Calculated formation energy and volume per atom of crystals that contain tin

Each row holds one of 9 crystals that contain tin, together with its formation energy and volume per atom. The values come from MACE-MPA-0 calculations run in MACE.

```
crystal        structure  formation energy (eV/atom)  volume per atom (Å³)
ZrHf6SnO16          Amm2                      -3.403                11.475
Sr2HfSnO6         P4/mmm                      -2.934                13.996
Sr2TiSnO6         P4/mcc                      -2.818                12.935
MgAuSn      half-Heusler                      -0.441                23.012
Si2GeSn3N8            Pm                      -0.235                13.826
Si3SnS8             Pmmm                      -0.194                19.971
CuAu3Sn4           P-3m1                      -0.151                22.728
LaYRu6Sn4         P6/mmm                      -0.150                19.758
SnC7                Pmm2                       1.013                 7.621
```

Of all entries, MgAuSn has the largest volume per atom (23.012 Å³) and SnC7 the smallest (7.621 Å³). No clear connection between formation energy and volume per atom can be seen in these data. The 3 crystals that contain oxygen have a mean volume per atom of 12.802 Å³. For the others, the mean is 17.819 Å³.